Calculated ionisation energy, electron affinity and band gap of films that contain arsenic

This table gathers calculated values of ionisation energy, electron affinity and band gap for 12 films that contain arsenic. The calculations used PBE+D3(BJ) and were run in GPAW. All structures had been relaxed with PBEsol before these calculations.

```
crystal            crystal structure                    film  ionisation energy (eV)  electron affinity (eV)  band gap (eV)
GaAlAs2(11-20)                   R3m                   6.0 Å                   5.167                    4.93          0.234
Ga3SbAsP(11-20)                 P3m1                   6.1 Å                   4.896                    4.65          0.245
AlGa2As2P(11-20)                P3m1                   5.9 Å                   5.237                    4.93          0.306
Ga2SbAs(11-20)                   R3m                  10.4 Å                   4.666                    4.16          0.507
Al3Sb2As(11-20)                 P3m1                  10.6 Å                   4.946                    4.40          0.551
AlIn2SbAs2(11-20)               P3m1                   8.7 Å                   4.909                    3.92          0.991
Ga2InAs2P(100)                  Imm2                   8.1 Å                   5.008                    3.94          1.068
In3As2P(11-20)                  P3m1                   8.5 Å                   4.915                    3.81          1.110
Si15As2N18(0001)                   –  7 Å, As at the surface                   5.328                    4.14          1.185
Ga2AsP(010)                       Cm                  17.6 Å                   5.038                    3.83          1.209
Cd2AsCl(11-20)                   R3m                   6.6 Å                   5.307                    3.99          1.320
AlInAsP(11-20)                   R3m                   4.1 Å                   5.429                    3.48          1.947
```

- The electron affinity and the band gap broadly move in opposite directions: where the electron affinity is larger, the band gap is mostly smaller.
- An exception appears for Si15As2N18(0001) and AlIn2SbAs2(11-20), where Si15As2N18(0001) has the larger electron affinity (4.14 eV against 3.92 eV) but a larger band gap (1.185 eV against 0.991 eV).
- The mean band gap comes to 0.595 eV across the 6 crystals that contain gallium, and to 1.184 eV across the others.
- The band gap ranges from 0.234 eV for GaAlAs2(11-20) to 1.947 eV for AlInAsP(11-20).